Here we have 15 point defects in crystals that contain oxygen. For each one the table gives the maximum gap near the Fermi level and maximum atomic spin moment. These are calculated values, from LDA runs in SIESTA. A note on structures. These were relaxed with PBEsol before the calculations here.

```
crystal	crystal structure	defect	max. gap near the Fermi level (eV)	max. spin moment of an atom (μB)
MgZnCd2O4	Amm2	Mg vacancy, cell of 31 atoms	0.4	0.437
MgZnO2	P3m1	11.1% Mn	0.7	4.399
SnO2	P4_2/mnm	Sn vacancy, cell of 23 atoms	0.9	0.668
NaNO3	R-3c	4.17% Cl	1.2	0.351
YSc2InO6	R3	In interstitial, cell of 41 atoms	1.5	0.221
ZnAl4CdO8	Cm	Al vacancy (site 2 of 4), cell of 27 atoms	2.0	0.407
BaTiO3	P4mm	Ti vacancy, cell of 39 atoms	2.1	0.538
BaTaAlPbO6	F-43m	N-doped, cell of 30 atoms	2.2	0.689
TaAlO4	P2/c	Mo-doped, cell of 24 atoms	2.2	0.698
Na2GeO3	Cmc2_1	B-doped, cell of 36 atoms	2.3	0.468
CO2	Ima2	12.5% P	2.5	0.773
ZrHfO4	P-4m2	12.5% Ta, +1.2% biaxial strain in the (001) plane	3.6	0.493
SiO2	I4_1/amd	Ag-doped, cell of 30 atoms	4.0	0.364
CaSiO3	P-1	Ga-doped, cell of 30 atoms	4.6	0.182
BeO	wurtzite	F interstitial, cell of 37 atoms	5.3	0.544
```

In this table, knowing the maximum gap near the Fermi level of a crystal tells you little about its maximum atomic spin moment. The two are not clearly linked. In this set, MgZnO2 with 11.1% Mn has the largest maximum atomic spin moment: 4.399 μB. Ga-doped CaSiO3 lies at the other end, with 0.182 μB. Look at the 3 crystals that contain zinc. On average their maximum atomic spin moment is 1.748 μB. For all the others it is 0.499 μB.